Here we collect 13 crystals that contain tantalum together with their formation energy, mean nearest-neighbour distance and density. Every value was calculated with r2SCAN, using VASP.

| crystal | formation energy (eV/atom) | mean nearest-neighbour distance (Å) | density (g/cm³) |
|---|---|---|---|
| TaAl5 (P6_322) | -0.188 | 2.78 | 5.5 |
| TiTaNb2Re4 (P2/m) | -0.278 | 2.71 | 15.2 |
| TaPbS2 (P6_3/mmc) | -1.010 | 2.59 | 8.6 |
| TiTaSi2Ge2 (C2) | -0.364 | 2.58 | 7.9 |
| HfTiTa2Si8 (P2) | -0.457 | 2.56 | 7.7 |
| TiTa2WSi4Ge4 (C222) | -0.219 | 2.55 | 9.2 |
| Ti2TaCo3 (Cm) | -0.051 | 2.46 | 9.4 |
| ZrTa6C7 (C2/m) | -0.786 | 2.23 | 13.1 |
| TiTa2Nb3C6 (Pm) | -0.793 | 2.21 | 9.5 |
| Ba2TiTaO6 (P4/mmm) | -3.358 | 2.17 | 7.5 |
| Ta3Nb3CN5 (Pm) | -1.228 | 2.09 | 10.8 |
| TaVO4 (Cmmm) | -2.919 | 1.99 | 7.4 |
| ScTa2InO8 (P2) | -3.080 | 1.96 | 7.5 |

Of all the crystals in the table, TaAl5 has the largest mean nearest-neighbour distance, 2.78 Å, and ScTa2InO8 the smallest, 1.96 Å. On the whole, the formation energy is higher where the mean nearest-neighbour distance is larger, although this is a tendency and not a strict rule. One exception: TaPbS2 has a larger mean nearest-neighbour distance than Ti2TaCo3 (2.59 Å against 2.46 Å), while its formation energy is lower (-1.010 eV/atom against -0.051 eV/atom). Whether all of these crystals can be made is not something these calculations reveal. Some exist only on paper.